# Calculated change in volume per atom and maximum gap near the Fermi level of point defects in crystals that contain boron

For 11 point defects in crystals that contain boron, the change in volume per atom and maximum gap near the Fermi level were calculated with PBEsol using VASP, and the results are collected below.

\begin{tabular}{lrrrr}
\hline
crystal & crystal structure & defect & change in volume (\%) & max. gap near the Fermi level (eV) \\
\hline
Al2GaB2N5 & Cm & 12.5\% Mg & 0.8 & 2.9 \\
AlGaB2N4 & P3m1 & Si-doped, cell of 32 atoms & -1.3 & 3.7 \\
LuBO3 & R-3c & 16.7\% Cl & 10.5 & 2.6 \\
Al3GaB2N6 & Cm & Zn-doped, cell of 36 atoms & 0.5 & 3.8 \\
BAs & zinc blende & 3.7\% Te & 1.1 & 1.0 \\
K3Na3B2S6 & P-1 & Sb-doped, cell of 28 atoms & 5.7 & 1.2 \\
CrBO3 & R-3c & 16.7\% Cl & 19.2 & 0.6 \\
Ga2B3N5 & Cm & Zn-doped, cell of 30 atoms & -0.4 & 2.7 \\
B6AsP5 & Cm & 6.67\% Si & 0.4 & 0.9 \\
BN & zinc blende & Pb-doped, cell of 54 atoms & 6.3 & 3.6 \\
B3PN2 & Cm & C-doped, cell of 36 atoms & 0.0 & 0.6 \\
\hline
\end{tabular}

Si-doped AlGaB2N4 sits at the bottom of the change in volume per atom range with -1.3 %, and CrBO3 with 16.7% Cl at the top with 19.2 %. Knowing the change in volume per atom of a crystal here says little about its maximum gap near the Fermi level. A mean change in volume per atom of 1.0 % holds for the 6 crystals that contain nitrogen, compared with 7.4 % for the remaining ones.